The table below lists the band gaps of 6 crystals that contain hafnium, which we calculate with PBE in CP2K 2026.2. We take the structures from an earlier relaxation with PBEsol. The mean atomic mass is not a calculated result. It follows from the formula.

\begin{tabular}{lrrr}
\hline
crystal & structure & mean atomic mass (u) & band gap (eV) \\
\hline
HfTiSi2 & Pmmm & 71 & 0.0 \\
HfTiO4 & P2/c & 48 & 2.9 \\
HfTiGe2O8 & Pm & 42 & 3.5 \\
ZrHfTi2O8 & Amm2 & 41 & 2.4 \\
HfTi2N3 & Immm & 53 & 0.0 \\
ScHfCo4 & F-43m & 77 & 0.0 \\
\hline
\end{tabular}

On average, the band gap comes to 2.9 eV for the 3 crystals that contain oxygen and to 0.0 eV for the rest. As a rule, where the mean atomic mass is higher, the band gap is smaller. One departure is seen for HfTiO4, whose mean atomic mass of 48 u is higher than the 41 u of ZrHfTi2O8, while its band gap of 2.9 eV is larger than the 2.4 eV of ZrHfTi2O8.